## Calculated band gaps of crystals of space group R3 that contain oxygen

7 crystals of space group R3 that contain oxygen listed. Their band gaps were calculated with WC, run in Quantum ESPRESSO. Structures were relaxed beforehand with a different method, PBE. Mean atomic mass was taken from the chemical formula. No calculation involved.

```
crystal     mean atomic mass (u)  band gap (eV)
ScAlGaBiO6                 44.66          2.971
AlGa3O6                    33.21          2.910
Li2ZrMoO6                  29.70          2.620
LuGa3O6                    48.01          2.587
ScGa2InO6                  39.52          2.502
AlFeBi2O6                  59.68          0.998
La2RuBiO6                  68.39          0.000
```

ScAlGaBiO6 has the largest band gap in the table, 2.971 eV. La2RuBiO6 has the smallest, 0.000 eV. Crystals with a larger band gap mostly have a lower mean atomic mass. Not without exceptions. Not all pairs follow. For ScAlGaBiO6, band gap is 2.971 eV and mean atomic mass is 44.66 u. For Li2ZrMoO6, band gap is 2.620 eV and mean atomic mass is 29.70 u. So the larger band gap comes with the higher mean atomic mass here. Li2ZrMoO6 and LuGa3O6 barely differ in band gap (2.620 eV, 2.587 eV). In mean atomic mass they are well apart (29.70 u, 48.01 u). Band gaps from WC are usually smaller than measured ones.